The table below gives the mean nearest-neighbour distance and surface energy of 16 films with (010) faces that contain oxygen. All values were obtained from PET-OMAD-S calculations carried out in UPET 0.3.1.

| crystal | crystal structure | film | mean nearest-neighbour distance (Å) | surface energy (J/m²) |
|---|---|---|---|---|
| V2O5(010) | Pmmn | 11.5 Å | 1.6882 | 0.68 |
| Y2Si2O7(010) | P2_1/c | 5.4 Å | 1.7325 | 1.11 |
| Ga2SiGeO7(010) | Cm | 12.2 Å | 1.7342 | 1.31 |
| TiSiO4(010) | Cmmm | 12.6 Å | 1.8026 | 1.04 |
| TiO2(010) | Pnma | 5.7 Å | 1.8057 | 0.30 |
| HfSiO4(010) | Cmmm | 6.5 Å | 1.8232 | 1.07 |
| SnSiO4(010) | Cmmm | 6.4 Å | 1.8471 | 1.07 |
| TiGeO4(010) | Cmmm | 16.3 Å | 1.8776 | 1.05 |
| VWO4(010) | Cmmm | 10.1 Å | 1.9007 | 1.09 |
| MgSc2GeO6(010) | P2_1/c | 8.0 Å | 1.9135 | 1.52 |
| LaCO(010) | C2/m | 4.0 Å | 1.9207 | 0.58 |
| TaNO(010) | P2_1/c | 5.1 Å | 1.9285 | 3.11 |
| Ta2O5(010) | Cmmm | 19.7 Å | 1.9309 | 0.76 |
| ScOF(010) | P2_1/c | 5.1 Å | 1.9500 | 1.98 |
| HfWO4(010) | Cmmm | 7.0 Å | 1.9734 | 1.04 |
| Sr2ZnWO6(010) | P2_1/c | 11.4 Å | 1.9955 | 1.21 |

Of the crystals considered, TaNO(010) has the highest surface energy, at 3.11 J/m², whereas TiO2(010), at 0.30 J/m², has the lowest. The surface energy gives no useful indication of the mean nearest-neighbour distance for the crystals listed here.